In this example, 18 crystals that contain silicon are compared. Their density and density of states near the Fermi level were calculated with r2SCAN, using the unnamed plane-wave code. No calculation is needed for the mean atomic mass, since it follows from the formula of each crystal.

```
crystal     structure  density (g/cm³)  mean atomic mass (u)  DOS within 0.2 eV of the Fermi level (states/eV per atom)
Pt2Si           P-62m             15.9                 139.4                                                       0.20
PdPtSiGe       P2_1/m             10.7                 100.6                                                       0.27
BaPt4Si4         I4/m             10.3                 114.4                                                       0.24
HfSi             Pnma             10.1                 103.3                                                       0.20
WSi2         fluorite              7.9                  80.0                                                       0.73
HfNiSi2Ge2         C2              7.8                  73.1                                                       0.46
ZrWMo2Si4        Pmm2              7.7                  72.4                                                       0.45
Zr3HfSi4         Pmmm              6.5                  70.6                                                       0.42
LaFeSi         P4/nmm              6.1                  74.3                                                       0.91
SiSn2Pb        P2_1/m              6.0                 118.2                                                       0.07
LaRhSi3          I4mm              6.0                  65.2                                                       0.34
TiNiSi          P-62m              5.7                  44.9                                                       0.58
LiOsSi2O6       Fm-3m              5.3                  34.9                                                       0.28
ZrSi3Ge2C2       P3m1              4.7                  43.1                                                       0.25
Si3GeSnC3        P3m1              4.6                  39.0                                                       0.11
YSi              Cmcm              4.5                  58.5                                                       0.48
SiC         rock salt              4.1                  20.0                                                       0.10
Si3C               C2              2.7                  24.1                                                       0.24
```

The highest density in the table is found for Pt2Si (15.9 g/cm³), and the lowest density for Si3C (2.7 g/cm³). In general, the mean atomic mass tends to be higher where the density is higher. This is a tendency, not a strict rule. An exception to this tendency is formed by HfNiSi2Ge2 and SiSn2Pb. The density of HfNiSi2Ge2 is higher (7.8 g/cm³ against 6.0 g/cm³), yet its mean atomic mass (73.1 u) is lower than that of SiSn2Pb (118.2 u). The lower density of SiSn2Pb may seem surprising, since its atoms are heavier than those of HfNiSi2Ge2. The reason is that each atom occupies more space, 32.523 Å³ against 15.485 Å³. For the 3 crystals that contain platinum, the density averages 12.3 g/cm³. The remaining crystals average 6.0 g/cm³.